**The Fermi velocity and maximum atomic spin moment of crystals that contain selenium**

Here I collect 9 crystals that contain selenium together with their Fermi velocity and maximum atomic spin moment. All values come from my own LDA calculations in CP2K 2026.2.

```
crystal     structure  mean Fermi velocity (×10⁵ m/s)  max. spin moment of an atom (μB)
NaVSe2           R-3m                           1.044                              2.25
VSe         rock salt                           2.084                              2.71
Cr2TeSe          P4mm                           2.230                              0.37
Co2SeS           P4mm                           2.241                              0.00
Cr2SeS           P4mm                           2.329                              0.29
FeCuTeSe         Pmm2                           2.481                              2.84
Mn2TeSe          P4mm                           2.734                              1.71
FeSe        NiAs type                           3.020                              2.19
FeSe      zinc blende                           4.138                              0.59
```

Knowing the Fermi velocity of a crystal in this table tells us little about its maximum atomic spin moment. If I average the Fermi velocity over the 3 crystals that contain iron, I get 3.213 ×10⁵ m/s. For the rest the mean is 2.110 ×10⁵ m/s.